### Computed elastic constant C12 and elastic constant C33 across crystals that contain vanadium

Calculated with SevenNet-l3i5 in SevenNet, the elastic constant C12 and elastic constant C33 of 12 crystals that contain vanadium are collected in the table below. The mean atomic mass comes from the chemical formula, not from the calculations.

| crystal | C12 (GPa) | mean atomic mass (u) | C33 (GPa) |
|---|---|---|---|
| Li2VSe2 (P-4m2) | 25.55 | 44.55 | 47 |
| VMoC (P3m1) | 122.49 | 52.97 | 307 |
| ScVNi2 (P4/mmm) | 137.66 | 53.32 | 244 |
| NbVC (P3m1) | 145.52 | 51.95 | 353 |
| VCo2MoSi2 (P-4m2) | 152.70 | 53.49 | 258 |
| HfVNiSi2 (I-4m2) | 157.14 | 68.86 | 308 |
| Nb3V3As2 (R32) | 158.14 | 72.67 | 301 |
| TiTaVC3 (P3m1) | 178.77 | 52.63 | 440 |
| Hf4VCN4 (R3m) | 193.59 | 83.29 | 366 |
| TaVWC3 (P3m1) | 219.88 | 75.29 | 395 |
| VMo2C3 (P-6m2) | 270.19 | 46.48 | 802 |
| Ta5VN6 (P-62m) | 303.20 | 86.64 | 594 |

Crystals with a higher elastic constant C33 mostly have a higher elastic constant C12 as well. Compare NbVC with Nb3V3As2: the elastic constant C33 is 353 GPa against 301 GPa, while the elastic constant C12 is 145.52 GPa against 158.14 GPa, so NbVC has the lower elastic constant C12 despite the higher elastic constant C33. A mean elastic constant C12 of 233.95 GPa holds for the 3 crystals that contain tantalum. The remaining ones average 151.44 GPa. The elastic constant C12 ranges from 25.55 GPa for Li2VSe2 to 303.20 GPa for Ta5VN6.